## A comparison of band gap on the k-point mesh and maximum atomic spin moment among crystals that contain oxygen

The entries of the following table give the band gap on the k-point mesh and maximum atomic spin moment of 7 crystals that contain oxygen, as computed with r2SCAN in VASP 6.6.1. The geometries were taken from an earlier relaxation with PBE+U. Gaps under 0.1 eV are given as zero. Unlike the other columns, the mean atomic mass does not come from the calculations. It is fixed by the formula of each crystal.

```
crystal	gap on the k-point mesh (eV)	mean atomic mass (u)	max. spin moment of an atom (μB)
NiAgMo2O8 (C2/c)	0.49	40.54	1.7
BaV3O8 (P2_1/m)	1.02	34.85	0.9
Fe6NiO8 (P-1)	0.00	34.78	3.9
VMn6SbO12 (C2/m)	0.00	34.72	3.9
V4Mn3AgO12 (C2/m)	0.00	33.42	4.0
K2NaMn2O4 (Fddd)	0.00	30.56	4.1
Li2V3MnO10 (Pm)	0.28	23.85	2.7
```

At 4.1 μB, the maximum atomic spin moment of K2NaMn2O4 is largest among these crystals, and at 0.9 μB, that of BaV3O8 is smallest. On the whole, the maximum atomic spin moment runs against the band gap on the k-point mesh, with crystals of larger band gap on the k-point mesh mostly showing a smaller maximum atomic spin moment. Taking the 4 crystals that contain manganese as one group, their mean maximum atomic spin moment comes to 3.7 μB, against 2.2 μB for all other crystals in the table.

It should be kept in mind that such calculations say nothing about whether each of these crystals can be made. Some are known only on paper.